Computed outward shift of the neighbours, defect formation energy and maximum shift of a host atom for point defects in crystals that contain osmium

Here are 6 point defects in crystals that contain osmium, each with its outward shift of the neighbours, defect formation energy and maximum shift of a host atom. The numbers come from calculations with SevenNet-0, run in SevenNet 0.13.0.

| crystal | crystal structure | defect | mean outward shift of neighbours (Å) | defect formation energy (eV) | max. shift of a host atom (Å) |
|---|---|---|---|---|---|
| Os3Sn15O14 | Cm | Sn vacancy (site 5 of 11), cell of 31 atoms | 0.29 | 2.885 | 0.508 |
| RuOsAs4 | P2/m | As vacancy (next to 1 As, 1 Os and 2 Ru), cell of 23 atoms | 0.12 | 2.019 | 0.172 |
| ZrOs2 | P6_3/mmc | Zr-on-Os antisite (6-fold site), cell of 36 atoms | 0.07 | 1.724 | 0.095 |
| CsOs2O6 | Fd-3m | Cs vacancy, cell of 35 atoms | 0.06 | 3.178 | 0.211 |
| OsMo3 | Pm-3n | Os-on-Mo antisite, cell of 32 atoms | -0.01 | 0.878 | 0.027 |
| Nb3Os | Pm-3n | Os vacancy, cell of 31 atoms | -0.02 | 2.473 | 0.023 |

The Sn vacancy in Os3Sn15O14 has the largest outward shift of the neighbours in the table. The smallest belongs to the Os vacancy in Nb3Os. Crystals with a larger maximum shift of a host atom tend to have a larger outward shift of the neighbours as well. The Cs vacancy in CsOs2O6 and the As vacancy in RuOsAs4 break the pattern. The maximum shift of a host atom of the Cs vacancy in CsOs2O6, 0.211 Å, is larger than the 0.172 Å of the As vacancy in RuOsAs4. Even so, its outward shift of the neighbours is smaller: 0.06 Å against 0.12 Å.

The defects are all neutral. Their energies are given for atoms exchanged with the pure elements.